Values of density, formation energy and mean nearest-neighbour distance were computed with PBEsol in GPAW 26.7.0 for 8 crystals of three elements. They are listed below.

| crystal | structure | density (g/cm³) | formation energy (eV/atom) | mean nearest-neighbour distance (Å) |
|---|---|---|---|---|
| ScGaO3 | R3c | 5.041 | -2.74 | 1.98 |
| Mg2PbSe3 | P-3m1 | 5.948 | -0.99 | 2.79 |
| BaGeO3 | P6_3/mmc | 6.123 | -2.27 | 2.11 |
| Zr2TaC3 | P-6m2 | 7.802 | -0.58 | 2.19 |
| ZrCo6Ge6 | P6/mmm | 8.777 | -0.42 | 2.43 |
| NbPbO3 | cubic perovskite | 8.814 | -2.07 | 2.18 |
| In7Au4Sb | Amm2 | 10.074 | -0.23 | 2.82 |
| PdPb3O4 | I4/mmm | 10.492 | -0.76 | 2.24 |

Crystals with a larger mean nearest-neighbour distance mostly also have a higher formation energy. Mg2PbSe3 has a larger mean nearest-neighbour distance than Zr2TaC3 (2.79 Å against 2.19 Å), but its formation energy is lower (-0.99 eV/atom against -0.58 eV/atom). The mean nearest-neighbour distance ranges from 1.98 Å for ScGaO3 to 2.82 Å for In7Au4Sb.